The values of density, maximum zone-centre phonon frequency without LO shift and longitudinal speed of sound below were calculated, not measured. They cover 11 crystals that contain aluminium and were obtained with EAM in LAMMPS 22 Jul 2025. Unlike the other columns, the mean atomic mass follows from the formula and was not calculated.

| crystal | density (g/cm³) | max. phonon at Γ, no LO shift (cm⁻¹) | longitudinal speed of sound (km/s) | mean atomic mass (u) |
|---|---|---|---|---|
| AlPtMo6 (Pm-3) | 10.21 | 332.5 | 6.0 | 99.72 |
| Al2Cu3Ag (P3m1) | 6.71 | 277.1 | 4.7 | 58.75 |
| Al4Ni3 (C2/m) | 4.85 | 374.1 | 6.3 | 40.57 |
| AlAg7 (Fm-3m) | 9.57 | 228.9 | 3.8 | 97.76 |
| Al5Ni (P2/m) | 3.63 | 390.7 | 6.3 | 32.27 |
| Al3Cu2Pt (Fmm2) | 7.58 | 330.8 | 3.8 | 67.19 |
| AlCo2Ag (P-6m2) | 7.47 | 299.4 | 5.0 | 63.18 |
| AlFeNi6 (P4/mmm) | 7.86 | 345.9 | 5.3 | 54.37 |
| AlAgPt2W12 (P2/m) | 16.95 | 288.1 | 5.2 | 170.69 |
| AlCu2Ag2 (R3m) | 8.11 | 262.6 | 4.3 | 73.96 |
| Al5Cu (Pmmm) | 3.45 | 290.8 | 6.3 | 33.08 |

The maximum zone-centre phonon frequency without LO shift and the longitudinal speed of sound tend to rise together. Al3Cu2Pt and AlAgPt2W12 go against the tendency. The maximum zone-centre phonon frequency without LO shift is higher for Al3Cu2Pt, at 330.8 cm⁻¹ against 288.1 cm⁻¹. Its longitudinal speed of sound is still lower, at 3.8 km/s against 5.2 km/s. AlFeNi6 likewise runs against the tendency when compared with Al5Cu. The maximum zone-centre phonon frequency without LO shift of AlFeNi6 is 345.9 cm⁻¹, which is higher than the 290.8 cm⁻¹ of Al5Cu. Its longitudinal speed of sound, however, is 5.3 km/s and thus lower than 6.3 km/s. For the 3 crystals that contain nickel, the mean longitudinal speed of sound is 6.0 km/s. For the rest it is 4.9 km/s.